### Computed surface energy and work function of selected films with (010) faces

Using PBE as implemented in VASP, the surface energy and work function of 15 films with (010) faces were calculated. The results are shown below.

```
crystal           crystal structure    film  surface energy (J/m²)  work function (eV)
PtGe2(010)                     Pnnm   9.4 Å                   1.05                 4.6
NiPtGe2(010)                 Pmn2_1  16.7 Å                   1.48                 4.6
TaNbP4(010)                      Cm   6.6 Å                   1.83                 4.5
TaNb2CN2(010)                  Imm2   4.4 Å                   1.24                 3.3
YIrC2(010)                     Amm2  11.6 Å                   1.96                 4.2
NbWMo(010)                     Fmm2   4.6 Å                   2.69                 4.5
ZrTiSi4(010)                   Amm2   5.4 Å                   1.99                 4.4
Ga3SbAs2(010)                  Imm2   6.3 Å                   0.57                 4.6
NbMo(010)                      Cmmm   9.2 Å                   2.42                 4.5
Hf5NbC6(010)                   C2/m   9.8 Å                   3.47                 3.3
Ni3Pd2PtSi3(010)               Amm2  10.6 Å                   1.65                 4.7
TiRe(010)                      Cmmm   4.6 Å                   2.57                 4.7
ZrTiN(010)                     Cmmm   7.7 Å                   2.39                 3.4
CoNiB2(010)                    Amm2   8.8 Å                   2.70                 4.9
CuAgO2(010)                    C2/m   4.2 Å                   1.43                 5.2
```

In this table, the work function and the surface energy show no clear relation to each other.